## Maximum shift of a host atom, density of states near the Fermi level and defect formation energy in a set of point defects in crystals that contain zirconium

The table below gives the maximum shift of a host atom, density of states near the Fermi level and defect formation energy of 8 point defects in crystals that contain zirconium. I calculated all values with r2SCAN in VASP 6.6.1.

| crystal | crystal structure | defect | max. shift of a host atom (Å) | DOS within 0.4 eV of the Fermi level (states/eV per atom) | defect formation energy (eV) |
|---|---|---|---|---|---|
| Zr5CdPb3 | P6_3/mcm | Cd-on-Pb antisite, cell of 36 atoms | 0.11 | 0.8 | 0.98 |
| ZrTi3N4 | Pm-3m | Zr-on-Ti antisite, cell of 32 atoms | 0.05 | 0.4 | 0.06 |
| ZrTiWSi6 | P2 | Zr vacancy, cell of 35 atoms | 0.17 | 0.3 | 3.92 |
| ZrN | rock salt | H interstitial, cell of 33 atoms | 0.14 | 0.3 | 1.38 |
| ZrHfN2 | P-3m1 | N vacancy (next to 3 Hf and 3 Zr), cell of 31 atoms | 0.06 | 0.3 | 3.93 |
| ZrTa4C5 | R-3m | C vacancy (site 3 of 3), cell of 39 atoms | 0.04 | 0.3 | 0.71 |
| ZrHf3C2N2 | I4/mmm | Hf vacancy (next to 2 C and 4 N), cell of 31 atoms | 0.12 | 0.2 | 4.54 |
| ScZr2InN4 | R3m | In-on-Zr antisite (site 1 of 2), cell of 32 atoms | 0.04 | 0.2 | 5.37 |

- Where one crystal has a higher defect formation energy than another, its density of states near the Fermi level is in most cases lower.
- The tendency does not hold for the Cd-on-Pb antisite in Zr5CdPb3 and the Zr-on-Ti antisite in ZrTi3N4. The defect formation energy is 0.98 eV for the Cd-on-Pb antisite in Zr5CdPb3 and 0.06 eV for the Zr-on-Ti antisite in ZrTi3N4, so it is higher for the Cd-on-Pb antisite in Zr5CdPb3, whereas the density of states near the Fermi level of the Cd-on-Pb antisite in Zr5CdPb3 (0.8 states/eV per atom) is higher than that of the Zr-on-Ti antisite in ZrTi3N4 (0.4 states/eV per atom).
- The defect formation energy ranges from 0.06 eV for the Zr-on-Ti antisite in ZrTi3N4 to 5.37 eV for the In-on-Zr antisite in ScZr2InN4.

The defect energies are for neutral defects, with atoms exchanged with the pure elements.